The numbers below are calculated, not measured: minimum direct gaps for 17 crystals that contain sulfur, obtained with PBE+D3 in CP2K. The crystal structures were relaxed beforehand with PBE+D3(BJ), not with the method used for these values. Only the mean atomic mass is not a result of the calculations, since it is just the formula weight divided by the number of atoms.

| crystal | structure | mean atomic mass (u) | minimum direct gap (eV) |
|---|---|---|---|
| Bi3SbTe3S3 | Pm | 122.77 | 0.4 |
| In6Te2Se3S | Cm | 101.09 | 0.3 |
| In4TeSeS2 | P3m1 | 91.25 | 0.2 |
| Sn3Se5S | P3m1 | 87.01 | 0.8 |
| Sn4Se5S3 | Cm | 80.49 | 0.8 |
| SbSBr | Pnma | 77.91 | 1.8 |
| SnSeS | Cm | 76.58 | 0.8 |
| SnSeS | C2/m | 76.58 | 0.9 |
| In2S3 | P-3m1 | 65.16 | 1.1 |
| Sn4SeS7 | Cm | 64.85 | 1.1 |
| SnS2 | P6_3mc | 60.94 | 1.4 |
| SnS2 | CdI2 type | 60.94 | 1.6 |
| As2S3 | P2_1/c | 49.20 | 1.7 |
| As2Se3S11 | P-1 | 46.21 | 0.8 |
| Al2SeS | R3m | 41.25 | 2.4 |
| Al2SeS | P-6m2 | 41.25 | 2.3 |
| SiS2 | P2_1/c | 30.74 | 3.1 |

In this set, SiS2 has the largest minimum direct gap, 3.1 eV, and In4TeSeS2 the smallest, 0.2 eV. Looking down the columns, crystals with a larger minimum direct gap usually show a lower mean atomic mass. SbSBr and As2Se3S11 go against the trend. The minimum direct gap is larger for SbSBr (1.8 eV versus 0.8 eV), but the mean atomic mass of SbSBr (77.91 u) is higher than that of As2Se3S11 (46.21 u). If you take the 3 entries that contain tellurium, their minimum direct gap averages 0.3 eV. For the others the average is 1.5 eV.